Calculations with WC in GPAW 26.7.0 give the work function and density of states near the Fermi level of the 6 films that contain sulfur collected in the table. The geometries were not relaxed with the method used here but beforehand with PBEsol.

| crystal | crystal structure | film | work function (eV) | DOS within 0.2 eV of the Fermi level (states/eV per atom) |
|---|---|---|---|---|
| V4GaS8(001) | F-43m | 9.6 Å | 5.256 | 0.536 |
| TlCu2S2(101) | I4/mmm | 3.6 Å | 5.128 | 0.309 |
| IrCS4(010) | P2_1/c | 8.5 Å | 4.819 | 0.322 |
| MnFeSeS(11-20) | R3m | 5.2 Å | 4.362 | 0.758 |
| Ta2S2O3(010) | – | 13 Å, S at the surface | 4.326 | 0.279 |
| Hf3W3S2O10(010) | – | 10 Å, S at the surface | 4.248 | 0.590 |

The work function and the density of states near the Fermi level of these crystals do not appear to be related in any clear way. A similar work function does not mean a similar density of states near the Fermi level. For MnFeSeS(11-20) the values are 4.362 eV and 0.758 states/eV per atom, for Ta2S2O3(010) they are 4.326 eV and 0.279 states/eV per atom.